### The density and minimum direct gap of crystals that contain caesium

With vdW-DF-cx in SIESTA, the density and minimum direct gap were calculated for 11 crystals that contain caesium, and the table collects the results. No calculation is needed for the mean atomic mass, which follows from the formula.

\begin{tabular}{lrrrr}
\hline
crystal & structure & mean atomic mass (u) & density (g/cm³) & minimum direct gap (eV) \\
\hline
Cs4ZnHgCl8 & Pm & 77.2 & 3.8 & 3.13 \\
CsSnBr3 & cubic perovskite & 98.3 & 4.1 & 0.52 \\
Cs2AgBiCl6 & Fm-3m & 79.5 & 4.2 & 2.72 \\
Cs2NaYF6 & Fm-3m & 49.2 & 4.3 & 7.19 \\
Cs5Br2Cl3 & Cmmm & 93.1 & 4.4 & 5.10 \\
CsSnI3 & cubic perovskite & 126.5 & 4.4 & 0.30 \\
Cs3TaO8 & I-42m & 59.0 & 5.2 & 3.20 \\
CsF & CsCl type & 76.0 & 5.6 & 6.15 \\
CsPbF3 & Amm2 & 79.4 & 5.9 & 3.10 \\
CsPbF3 & R3c & 79.4 & 5.9 & 3.37 \\
Cs2PbO3 & Cmc2\_1 & 86.8 & 6.4 & 1.42 \\
\hline
\end{tabular}

In the table, the largest minimum direct gap belongs to Cs2NaYF6 (7.19 eV) and the smallest minimum direct gap to CsSnI3 (0.30 eV). As a tendency, crystals whose mean atomic mass is higher have a smaller minimum direct gap. An exception is Cs5Br2Cl3: its mean atomic mass is higher than that of CsPbF3 (Amm2) (93.1 u against 79.4 u), yet its minimum direct gap is larger (5.10 eV against 3.10 eV). The mean atomic mass hardly separates Cs4ZnHgCl8 from CsF, at 77.2 u and 76.0 u, while the minimum direct gap does, at 3.13 eV and 6.15 eV. The mean minimum direct gap is 4.95 eV for the 4 crystals that contain fluorine and 2.34 eV for all others.